Computed minimum optical phonon frequency and mean nearest-neighbour distance for crystals that contain antimony

For each of 19 crystals that contain antimony, the table shows the minimum optical phonon frequency and mean nearest-neighbour distance. These are calculated values (PBE, the unnamed code).

\begin{tabular}{lrr}
\hline
crystal & min. optical phonon at Γ (cm⁻¹) & mean nearest-neighbour distance (Å) \\
\hline
La2InNiSb4 (P-4m2) & -58.4 & 3.0453 \\
GaIn3Sb4 (Cm) & 29.4 & 2.7860 \\
Al2SbP (R3m) & 74.9 & 2.4678 \\
TaNb3Sb2As2 (Cm) & 93.2 & 2.6709 \\
Ga4SbAs2P (Pmm2) & 56.3 & 2.4652 \\
Ga2SbP (R3m) & 56.9 & 2.4653 \\
Ga2SbAs (P-4m2) & 61.3 & 2.5638 \\
AlInSbAs (R3m) & 45.9 & 2.6443 \\
La5Sb3 (P6\_3/mcm) & 49.3 & 3.2614 \\
AlSbAs2 (P-4m2) & 49.9 & 2.5778 \\
In2SbN (P-4m2) & 55.5 & 2.4130 \\
Ba2VSbO6 (Amm2) & -125.3 & 1.9615 \\
La2BeSb2Te (P-6m2) & 20.9 & 2.7670 \\
RhSb3 (Im-3) & 75.0 & 2.6453 \\
Na6BiSb (P-6m2) & 37.5 & 3.1577 \\
Ca3Al2GaSb (Imm2) & 56.4 & 2.8682 \\
GaIn2Sb2As (Cm) & 43.6 & 2.6319 \\
In2SbP (R3m) & 40.6 & 2.6586 \\
Al2Ga3SbAs4 (R3m) & 39.3 & 2.5020 \\
\hline
\end{tabular}

TaNb3Sb2As2 has the highest minimum optical phonon frequency in the table, at 93.2 cm⁻¹. Ba2VSbO6 has the lowest minimum optical phonon frequency, at -125.3 cm⁻¹. In this set, the mean nearest-neighbour distance and the minimum optical phonon frequency seem to vary independently of each other. Going down the group, the minimum optical phonon frequency falls at each step: Al2SbP 74.9 cm⁻¹, Ga2SbP 56.9 cm⁻¹, In2SbP 40.6 cm⁻¹. A negative frequency in this table stands for an imaginary one. It means the structure is not stable in this form.